The following 8 crystals that contain tellurium are listed with their formation energy and mean nearest-neighbour distance, as calculated in VASP with PBEsol. Mean atomic masses are taken from the formulas, not from the calculations.

\begin{tabular}{lrrrr}
\hline
crystal & structure & mean atomic mass (u) & formation energy (eV/atom) & mean nearest-neighbour distance (Å) \\
\hline
Hg2TeS & P3m1 & 140.2 & -0.11 & 2.618 \\
Pb4TeS3 & Pm-3m & 131.6 & -0.43 & 3.029 \\
NiMo6Te8 & R-3 & 110.3 & -0.15 & 2.651 \\
TlNi3Te3 & P6\_3/m & 109.0 & -0.18 & 2.645 \\
MnCdTe2 & P3m1 & 105.6 & -0.13 & 2.726 \\
KScTe2 & R-3m & 84.8 & -1.24 & 3.058 \\
Al2TeS & P4/mmm & 53.4 & -0.29 & 2.760 \\
KTeCN & Pbcm & 48.2 & -0.14 & 1.825 \\
\hline
\end{tabular}

The formation energy of Hg2TeS, -0.11 eV/atom, is the highest in the table. That of KScTe2, -1.24 eV/atom, is the lowest. As a tendency, mean nearest-neighbour distance is smaller in crystals whose formation energy is higher. One exception: MnCdTe2, with formation energy -0.13 eV/atom, has a mean nearest-neighbour distance of 2.726 Å, while TlNi3Te3, with formation energy -0.18 eV/atom, has 2.645 Å. So MnCdTe2 has the higher formation energy but its mean nearest-neighbour distance is larger.